Crystals that contain selenium: densities

This brief covers 10 crystals that contain selenium. Their densities, as listed in the table, were calculated with vdW-DF3-opt1 in Quantum ESPRESSO. The mean atomic mass is not a calculated result but follows directly from the chemical formula.

| crystal | structure | mean atomic mass (u) | density (g/cm³) |
|---|---|---|---|
| HgSe | P3_221 | 139.8 | 8.97 |
| HfSe2 | CdI2 type | 112.1 | 7.60 |
| Sb2Se3 | P-3m1 | 96.1 | 5.83 |
| CdSe | P3_221 | 95.7 | 6.49 |
| Cu3SbSe4 | I-42m | 78.5 | 5.83 |
| Al2GaAg3Se6 | C2 | 76.8 | 5.22 |
| Zr2TeSeS2 | Pm | 75.5 | 5.02 |
| Zr2TeSeS2 | P2/m | 75.5 | 5.03 |
| AlAgSe2 | P-4m2 | 73.2 | 5.00 |
| Cu4SeO | P-43m | 58.2 | 5.67 |

Density and mean atomic mass broadly go together in this set, with a higher density usually matched by a higher mean atomic mass. The tendency does not hold for Cu4SeO compared with Zr2TeSeS2 (Pm). Although the density of Cu4SeO is higher, 5.67 g/cm³ as opposed to 5.02 g/cm³, its mean atomic mass of 58.2 u is lower than the 75.5 u of Zr2TeSeS2 (Pm). Although the atoms of Zr2TeSeS2 (Pm) are heavier, it is the less dense of the two. This follows entirely from the volume per atom, which is 24.96 Å³ for Zr2TeSeS2 (Pm) against 17.05 Å³ for Cu4SeO. Of all entries, the density is highest for HgSe, at 8.97 g/cm³, and lowest for AlAgSe2, at 5.00 g/cm³.